# The surface energy and mean nearest-neighbour distance of films with (001) faces

For this comparison I took 12 films with (001) faces and calculated their surface energy and mean nearest-neighbour distance with PET-OMAD-S+D3(BJ), using UPET.

| crystal | crystal structure | film | surface energy (J/m²) | mean nearest-neighbour distance (Å) |
|---|---|---|---|---|
| NaBr(001) | rock salt | 11.9 Å | 0.327 | 2.891 |
| TaVO5(001) | P2_1/m | 12.4 Å | 0.929 | 1.802 |
| ReTeS(001) | F-43m | 15.0 Å | 1.018 | 2.451 |
| ZrSiO4(001) | I4_1/a | 10.6 Å | 1.484 | 1.731 |
| Ta2ZnO6(001) | C2 | 11.7 Å | 1.683 | 1.864 |
| LaNbO4(001) | I4_1/a | 8.6 Å | 0.705 | 1.952 |
| AlGaInN3(001) | P2_1 | 9.8 Å | 2.420 | 1.897 |
| Al2Fe(001) | I4/mmm | 12.7 Å | 1.971 | 2.438 |
| ZrGeO4(001) | I4_1/a | 10.5 Å | 1.475 | 1.830 |
| Sc2GaN3(001) | I4/mmm | 6.6 Å | 1.715 | 2.091 |
| LiF(001) | rock salt | 22.0 Å | 0.719 | 1.972 |
| SrSnO3(001) | Pnma | 5.8 Å | 1.455 | 2.068 |

I looked for a link between the surface energy and the mean nearest-neighbour distance in these crystals and did not find a clear one. If I sort the table by mean nearest-neighbour distance, NaBr(001) comes out on top at 2.891 Å and ZrSiO4(001) at the bottom at 1.731 Å.